Formation energy and volume per atom of crystals of three elements

For 10 crystals of three elements, we calculated the formation energy and volume per atom with PW91 in VASP 6.6.1, and the results are gathered in the table below.

\begin{tabular}{lrr}
\hline
crystal & formation energy (eV/atom) & volume per atom (Å³) \\
\hline
NaTiO3 (P4mm) & -2.2706 & 13.6 \\
CaCdO2 (P4/mmm) & -1.7553 & 15.0 \\
MoS2O9 (Cmmm) & -0.6957 & 11.7 \\
Ta2RuN3 (P-6) & -0.4257 & 11.5 \\
LaCu2Si (R-3m) & -0.3920 & 18.8 \\
LiAlGe (P4/nmm) & -0.2607 & 18.5 \\
NaAlGe (P4/nmm) & -0.2206 & 21.8 \\
MgAu4Ge (P-6m2) & -0.2010 & 18.3 \\
WMoGe (R3m) & 0.2857 & 16.2 \\
SiSn2C (P-4m2) & 0.6623 & 22.0 \\
\hline
\end{tabular}

Crystals with a higher formation energy mostly have a larger volume per atom as well, although this is a tendency rather than a strict rule. Compare WMoGe with LaCu2Si. Although the formation energy of WMoGe (0.2857 eV/atom) is higher than that of LaCu2Si (−0.3920 eV/atom), the volume per atom of WMoGe (16.2 Å³) is smaller than that of LaCu2Si (18.8 Å³). Ta2RuN3 and NaTiO3 form a further exception. The formation energy of Ta2RuN3 is higher (−0.4257 eV/atom against −2.2706 eV/atom for NaTiO3), while the volume per atom of Ta2RuN3 is smaller, with 11.5 Å³ against 13.6 Å³. For the volume per atom, the two extremes are SiSn2C, at 22.0 Å³, and Ta2RuN3, at 11.5 Å³. For the 3 crystals that contain oxygen, the mean volume per atom comes to 13.4 Å³. The remaining crystals average 18.2 Å³.